# Table of density and shear modulus for crystals of space group P-4m2

Scope: 13 crystals of space group P-4m2. Quantities: density and shear modulus. Method: PBEsol, run in the unnamed plane-wave code. Some of these crystals exist only on paper, and calculations of this kind do not show which ones can be made.

\begin{tabular}{lrr}
\hline
crystal & density (g/cm³) & shear modulus (GPa) \\
\hline
Al2W5Mo & 14.652 & 147 \\
TiPt2Mo5 & 12.492 & 98 \\
VWC2 & 9.017 & 58 \\
Zr2NiPtGe2 & 9.011 & 74 \\
Sc2Au2GeSn & 8.918 & 47 \\
Hf2SiGeS2 & 8.738 & 95 \\
Ti2NiPtGe2 & 8.576 & 76 \\
Ti2Al2NiCu2Pt & 8.194 & 55 \\
Al2Ni3Cu3 & 7.677 & 80 \\
InAlN2 & 5.523 & 78 \\
GaInAsP & 5.035 & 36 \\
SiGe2Sn & 4.919 & 41 \\
GaAlAs2 & 4.497 & 41 \\
\hline
\end{tabular}

Most crystals with a higher density also show a higher shear modulus. One exception is Sc2Au2GeSn against InAlN2: Sc2Au2GeSn has the higher density (8.918 g/cm³ against 5.523 g/cm³), yet its shear modulus is lower (47 GPa against 78 GPa).